Calculated minimum direct gap and effective electron mass of crystals that contain fluorine

For 9 crystals that contain fluorine, we calculated the minimum direct gap and effective electron mass with LDA as implemented in VASP. The calculations used structures that had previously been relaxed with r2SCAN. The column for mean atomic mass is derived from the formula, not from the calculations.

```
crystal,structure,mean atomic mass (u),minimum direct gap (eV),electron mass (mₑ)
CsRbPdBr5F,Imm2,82.59,0.700,0.646
BaYSe2F,P4/mmm,80.64,1.650,0.316
Sr2CdSe2F2,P-4m2,69.08,1.680,0.239
Ba2CdSe2F2,P-4m2,83.29,1.684,0.272
Cs2SnPbF6,P4/mmm,70.57,1.805,0.375
Li2PbF6,P321,37.23,3.390,0.884
RbAsF6,R-3,34.30,5.522,0.822
NaScF4,P-6,23.99,5.965,8.073
Li2GeF6,P321,22.28,6.404,0.795
```

- Across the table, the effective electron mass spans from 0.239 mₑ for Sr2CdSe2F2 up to 8.073 mₑ for NaScF4.
- There is a tendency for the effective electron mass to be larger where the minimum direct gap is larger.
- A departure from this pattern appears for Ba2CdSe2F2 and CsRbPdBr5F. The minimum direct gap is larger for Ba2CdSe2F2 (1.684 eV) than for CsRbPdBr5F (0.700 eV), yet the effective electron mass is smaller for Ba2CdSe2F2 (0.272 mₑ) than for CsRbPdBr5F (0.646 mₑ).